The table lists the bulk modulus and shear modulus of 10 crystals of space group P-3m1 that contain carbon, calculated with MACE-MPA-0 in MACE.

| crystal | bulk modulus (GPa) | shear modulus (GPa) |
|---|---|---|
| Cr2Mo2CN3 | 388.0 | 171.49 |
| Ti2NbCN2 | 293.4 | 172.65 |
| Ti4Nb2CN5 | 284.8 | 181.56 |
| HfTi2CN2 | 260.5 | 177.17 |
| TaNbC | 260.2 | 104.72 |
| Zr2HfCN2 | 259.9 | 159.84 |
| TiNbC2 | 258.9 | 115.91 |
| TiAl2W3C2 | 212.9 | 109.48 |
| Ti4In2CO | 137.3 | 64.26 |
| Rb4AuRhC4 | 35.3 | 14.55 |

Looking at the bulk modulus column, the highest value belongs to Cr2Mo2CN3 (388.0 GPa) and the lowest to Rb4AuRhC4 (35.3 GPa). On the whole, the bulk modulus is higher where the shear modulus is higher.

The tendency does not hold for Ti4Nb2CN5 and Cr2Mo2CN3: Ti4Nb2CN5 has the higher shear modulus, 181.56 GPa against 171.49 GPa, but a lower bulk modulus, 284.8 GPa against 388.0 GPa. For the 5 crystals that contain nitrogen, the bulk modulus averages 297.3 GPa. The other crystals average 180.9 GPa.